We calculate the band gaps of 12 crystals that contain fluorine with WC, running Elk, and collect the results in this table. We take the crystal structures from relaxations carried out with PBE. The mean atomic mass column needs only the formula of each crystal, not a calculation.

| crystal | band gap (eV) | mean atomic mass (u) |
|---|---|---|
| AgF (rock salt) | 0.000 | 63.4 |
| BaZnNF (P4/nmm) | 1.464 | 58.9 |
| CsPbF3 (cubic perovskite) | 2.881 | 79.4 |
| KCdF3 (cubic perovskite) | 2.973 | 41.7 |
| CsPbF3 (I4/mcm) | 3.058 | 79.4 |
| KZnF3 (cubic perovskite) | 3.592 | 32.3 |
| BaBrF (P4/nmm) | 4.732 | 78.7 |
| Rb2CaMgF6 (Fm-3m) | 6.654 | 34.9 |
| RbMgF3 (cubic perovskite) | 6.780 | 33.4 |
| BaSrCa4F12 (C2/m) | 6.810 | 34.1 |
| KMgF3 (cubic perovskite) | 6.876 | 24.1 |
| LiHF2 (R-3m) | 8.042 | 11.5 |

A larger band gap generally goes with a lower mean atomic mass in this table. CsPbF3 (I4/mcm) breaks the pattern relative to BaZnNF. Its band gap is larger (3.058 eV against 1.464 eV), while its mean atomic mass is higher (79.4 u against 58.9 u). BaBrF and KCdF3 give another counterexample. Compared with KCdF3, BaBrF shows a larger band gap (4.732 eV versus 2.973 eV) together with a higher mean atomic mass (78.7 u versus 41.7 u).

These results describe crystals that may or may not be made in practice, and some of them exist only on paper.